How crystals that contain silicon compare: Debye temperature and shear modulus

We calculated the Debye temperature and shear modulus of 18 crystals that contain silicon. The method was SevenNet-0, and the program was SevenNet. The results fill the table below.

| crystal | structure | elastic Debye temperature (K) | shear modulus (GPa) |
|---|---|---|---|
| CoNi2PdSi8 | Pmm2 | 258.98 | 17.03 |
| CoRuSiGe | P4mm | 223.59 | 20.31 |
| Si7Ge4Pb | Cm | 281.19 | 23.91 |
| Pd6Si2Ge | P-62c | 224.76 | 25.40 |
| Pd2Si | Pnma | 231.91 | 25.67 |
| MoSiC2 | P-4m2 | 392.14 | 36.66 |
| WSi2 | P6_222 | 290.67 | 41.21 |
| ZrVSi4 | P2/c | 409.14 | 42.66 |
| CoRuSi2 | P4/mmm | 354.08 | 43.45 |
| ZrTa2NiSi4 | Pm | 316.92 | 46.19 |
| ZrTiW2Si4 | Pmm2 | 319.97 | 46.45 |
| IrRuSiGe | Pmn2_1 | 281.38 | 46.92 |
| CdSiCS | P3m1 | 429.55 | 50.47 |
| Mn2SiGe | P2_1 | 392.08 | 52.26 |
| HfTiSi4 | P2/c | 394.72 | 53.02 |
| TiSi2GeN4O2 | P1 | 574.36 | 55.33 |
| Sc2SiGeO7 | Cm | 567.99 | 57.34 |
| SiGe2SnO8 | P-1 | 692.52 | 118.15 |

SiGe2SnO8 has the highest shear modulus in the table, at 118.15 GPa. CoNi2PdSi8 has the lowest, at 17.03 GPa. Sort the crystals by Debye temperature, and the shear modulus mostly climbs along with it. Not every crystal fits. MoSiC2 has a higher Debye temperature than IrRuSiGe, 392.14 K against 281.38 K. Yet its shear modulus is lower, 36.66 GPa against 46.92 GPa. The same happens with ZrVSi4 and ZrTiW2Si4. Of the two, ZrVSi4 has the higher Debye temperature (409.14 K against 319.97 K). Its shear modulus, though, is lower: 42.66 GPa against 46.45 GPa. Group the crystals by whether they contain oxygen. The 3 that do have a mean shear modulus of 76.94 GPa. The others have 38.11 GPa.